## Density and formation energy computed for crystals that contain aluminium

This table contains calculated values of density and formation energy for 10 crystals that contain aluminium. The calculations used r2SCAN+rVV10 and were carried out in the unnamed plane-wave code.

| crystal | density (g/cm³) | formation energy (eV/atom) |
|---|---|---|
| Ba4TaNbAl2O12 (I4/mmm) | 6.960 | -3.29 |
| La2AlFeO6 (Fm-3m) | 6.683 | -3.22 |
| HfAl2SnO6 (P4/mmm) | 7.461 | -2.73 |
| ZnAlGaO4 (Imma) | 5.473 | -2.50 |
| Nb2Al3Cu (P6_3/mmc) | 6.095 | -0.48 |
| Al4Ni3Ag (P4/mmm) | 6.416 | -0.47 |
| Al5Ni (I4/mcm) | 3.478 | -0.24 |
| Al2In4Sb5P (P3m1) | 5.117 | -0.21 |
| AlNi2AgTe4 (I-42m) | 6.075 | -0.15 |
| Al4B2Sb3N3 (P3m1) | 4.652 | -0.08 |

Density ranges from 3.478 g/cm³ for Al5Ni to 7.461 g/cm³ for HfAl2SnO6. Crystals with a higher density mostly have a lower formation energy. Al4Ni3Ag and ZnAlGaO4 deviate from this tendency. Al4Ni3Ag has the higher density of the two (6.416 g/cm³ against 5.473 g/cm³), yet its formation energy is higher than that of ZnAlGaO4 (-0.47 eV/atom against -2.50 eV/atom). Another exception occurs for AlNi2AgTe4 relative to Al5Ni. Density: 6.075 g/cm³ for AlNi2AgTe4, 3.478 g/cm³ for Al5Ni, so the density of AlNi2AgTe4 is higher. Formation energy: -0.15 eV/atom for AlNi2AgTe4, -0.24 eV/atom for Al5Ni, so the formation energy of AlNi2AgTe4 is higher. Averaged over the 4 crystals that contain oxygen, the density is 6.644 g/cm³. Averaged over the rest, it is 5.306 g/cm³.